## The band gap and electron affinity of films that contain tellurium

Here are the band gap and electron affinity I calculated for 17 films that contain tellurium, using PBEsol as implemented in Quantum ESPRESSO.

```
crystal            crystal structure                     film  band gap (eV)  electron affinity (eV)
GaAuTeSe(11-20)                  R3m                    6.4 Å          0.325                     4.6
Hg2TeSe(11-20)                   R3m                    9.0 Å          0.530                     4.5
MnTe(11-20)                 wurtzite                    4.4 Å          0.416                     4.4
AgInTe2(11-20)                  P3m1                    6.8 Å          0.806                     4.3
CdHgTeS(11-20)                  P3m1                    6.6 Å          1.333                     4.2
HfGeTe4(110)                  Cmc2_1                    7.7 Å          0.620                     4.2
MgTe(110)                          –  12 Å, Te at the surface          0.557                     4.2
AlCuTe2(110)                   I-42d                    8.5 Å          0.827                     4.2
CaMgTe2(110)                       –   9 Å, Mg at the surface          0.916                     4.2
CdHg4Te5(100)                  I-4m2                    6.9 Å          0.776                     4.1
CdHg2Te3(11-20)                 P3m1                    6.9 Å          0.940                     4.1
Ge3SnTe4(010)                     Cm                    4.2 Å          0.371                     4.0
CdHg4Te4Se(11-20)                R3m                    4.6 Å          1.333                     3.8
MgHgTeSe(11-20)                  R3m                    4.4 Å          1.825                     3.7
Zn5TeSeS3(100)                  Imm2                    7.9 Å          1.498                     3.7
Pb2TeSe(110)                  Pmc2_1                    6.3 Å          0.944                     3.6
ZnBeTeS(010)                      Cm                    3.9 Å          3.016                     2.9
```

The band gap ranges from 0.325 eV for GaAuTeSe(11-20) up to 3.016 eV for ZnBeTeS(010). The band gap and the electron affinity broadly run against each other here, so that a larger band gap usually comes with a smaller electron affinity. An example that does not follow the pattern is AgInTe2(11-20), whose band gap of 0.806 eV exceeds the 0.371 eV of Ge3SnTe4(010), while the electron affinity of AgInTe2(11-20) (4.3 eV) is larger than that of Ge3SnTe4(010) (4.0 eV). I also found CdHgTeS(11-20) and CdHg4Te5(100) running the other way. The band gap of CdHgTeS(11-20) is larger than that of CdHg4Te5(100), 1.333 eV versus 0.776 eV, and yet the electron affinity of CdHgTeS(11-20) is larger, at 4.2 eV versus 4.1 eV. If you separate out the 3 crystals that contain sulfur, their mean band gap is 1.949 eV, against 0.799 eV for the remaining ones.